**Calculated maximum shift of a host atom and outward shift of the neighbours in oxygen vacancies**

Calculations with PET-MAD-S 1.6 in UPET gave maximum shift of a host atom and outward shift of the neighbours for 8 oxygen vacancies. The table collects the results.

```
crystal,crystal structure,defect,max. shift of a host atom (Å),mean outward shift of neighbours (Å)
AgO,I4_1/a,"O vacancy, cell of 31 atoms",0.34,-0.21
SiGeO4,Cmmm,"O vacancy (next to 2 Ge and 1 Si), −1.5% biaxial strain in the (001) plane, cell of 23 atoms",0.20,-0.10
Sc2AlGaO6,R3,"O vacancy (site 1 of 2), cell of 39 atoms",0.65,-0.07
ZrHf3O8,Pmm2,"O vacancy (site 2 of 6), cell of 23 atoms",0.10,-0.07
ZrTiO4,Pc,"O vacancy (site 3 of 4), cell of 23 atoms",0.32,0.01
Li3VO4,Pmn2_1,"O vacancy (site 3 of 3), cell of 31 atoms",0.25,0.13
ReW2O9,Cmmm,"O vacancy (site 2 of 4), cell of 23 atoms",0.27,0.16
HfWO5,Pm,"O vacancy (site 3 of 5), cell of 27 atoms",0.61,0.23
```

No clear link between the maximum shift of a host atom and the outward shift of the neighbours appears in these data. The maximum shift of a host atom ranges from 0.10 Å for the O vacancy in ZrHf3O8 to 0.65 Å for the O vacancy in Sc2AlGaO6.